Films with (001) faces: density of states near the Fermi level, maximum atomic spin moment, work function and mean nearest-neighbour distance

Values of density of states near the Fermi level, maximum atomic spin moment, work function and mean nearest-neighbour distance for 6 films with (001) faces are given below. They were computed with VASP 6.6.1 using PBEsol.

| crystal | crystal structure | film | DOS within 0.2 eV of the Fermi level (states/eV per atom) | max. spin moment of an atom (μB) | work function (eV) | mean nearest-neighbour distance (Å) |
|---|---|---|---|---|---|---|
| Co(001) | fcc | 5.2 Å | 1.515 | 1.8 | 4.9 | 2.4233 |
| CrO2(001) | P4_2/mnm | 7.2 Å | 0.169 | 2.6 | 5.9 | 1.7759 |
| Li2TiFeO4(001) | – | 8 Å, Fe at the surface | 0.323 | 3.3 | 3.6 | 1.9935 |
| NiCu(001) | C2/m | 8.5 Å | 1.241 | 0.3 | 4.7 | 2.4251 |
| MgNiO2(001) | – | 8 Å, Ni at the surface | 0.308 | 1.4 | 4.7 | 2.0585 |
| MnO(001) | rock salt | 13.0 Å | 0.494 | 4.3 | 3.1 | 2.1710 |

Density of states near the Fermi level and mean nearest-neighbour distance tend to rise together across the table. One exception: density of states near the Fermi level is 1.515 states/eV per atom for Co(001) and 1.241 states/eV per atom for NiCu(001), while mean nearest-neighbour distance is 2.4233 Å for Co(001) and 2.4251 Å for NiCu(001), so the mean nearest-neighbour distance of Co(001) is smaller despite its higher density of states near the Fermi level. Of all entries, NiCu(001) has the largest mean nearest-neighbour distance, at 2.4251 Å, and CrO2(001) the smallest, at 1.7759 Å.